Formation energy and density of states near the Fermi level in crystals that contain silicon

Here we collect the formation energy and density of states near the Fermi level of 11 crystals that contain silicon. The values come from calculations with PBEsol, run in GPAW. The mean atomic mass is not a calculated result. It follows from the formula.

| crystal | structure | formation energy (eV/atom) | mean atomic mass (u) | DOS within 0.2 eV of the Fermi level (states/eV per atom) |
|---|---|---|---|---|
| Si3GeC | Cm | 0.222 | 33.8 | 0.052 |
| ZrSi3Ge2C2 | Amm2 | 0.184 | 43.1 | 0.240 |
| Li4SiSnSb4 | Amm2 | -0.061 | 66.2 | 0.275 |
| NbW2Si4Ge2 | C2/m | -0.371 | 79.8 | 0.285 |
| WSiSe5 | I4mm | 0.340 | 86.7 | 0.400 |
| ZrHf3Si4 | Pmmm | -0.562 | 92.4 | 0.436 |
| CoPdPtSi3 | P4mm | -0.352 | 74.1 | 0.522 |
| RuSi | R-3m | -0.445 | 64.6 | 0.530 |
| TiNiSi4 | Amm2 | -0.295 | 36.5 | 0.557 |
| VSi2 | P6_222 | -0.581 | 35.7 | 0.583 |
| LaIr2Si2 | P4/nmm | -1.030 | 115.9 | 0.600 |

The density of states near the Fermi level ranges from 0.052 states/eV per atom for Si3GeC to 0.600 states/eV per atom for LaIr2Si2. The formation energy tends to fall as the density of states near the Fermi level rises. When the density of states near the Fermi level is higher, the formation energy is mostly lower. TiNiSi4 and ZrHf3Si4 go against this trend. TiNiSi4 has the higher density of states near the Fermi level of the two, 0.557 states/eV per atom against 0.436 states/eV per atom. Yet its formation energy is higher: -0.295 eV/atom against -0.562 eV/atom. We can split the table in two. The 3 crystals that contain germanium average 0.192 states/eV per atom in density of states near the Fermi level. The others average 0.488 states/eV per atom.